The table lists the minimum direct gap, density, effective electron mass and volume per atom of 8 crystals that contain nitrogen. All values were calculated with LDA in VASP.

| crystal | structure | minimum direct gap (eV) | density (g/cm³) | electron mass (mₑ) | volume per atom (Å³) |
|---|---|---|---|---|---|
| GeSn2N4 | P2_1/m | 0.714 | 5.85 | 0.15 | 14.84 |
| Zr5SiN8 | I-4 | 1.550 | 5.57 | 2.68 | 12.71 |
| ScAl2InN4 | P3m1 | 1.668 | 4.54 | 0.30 | 12.34 |
| YSc2InN4 | I4/mmm | 0.533 | 5.99 | 0.29 | 12.11 |
| ScAlInN3 | C2/m | 2.535 | 5.97 | 0.75 | 10.61 |
| ZnSiN2 | R3m | 0.894 | 4.93 | 0.26 | 10.22 |
| AlBN2 | P-4m2 | 2.965 | 3.45 | 0.42 | 7.92 |
| Y6ScInN8 | C2/m | 0.633 | 6.24 | 0.26 | 13.40 |

- The density and the minimum direct gap tend to move in opposite directions. A crystal with a higher density usually has a smaller minimum direct gap.
- The trend does not hold for ScAlInN3 and ZnSiN2. ScAlInN3 has a density of 5.97 g/cm³ and ZnSiN2 one of 4.93 g/cm³. Still, the minimum direct gap of ScAlInN3 is larger: 2.535 eV against 0.894 eV.
- Compare YSc2InN4 and ScAlInN3. Their density is nearly equal, at 5.99 g/cm³ and 5.97 g/cm³. Their minimum direct gap differs clearly, at 0.533 eV and 2.535 eV.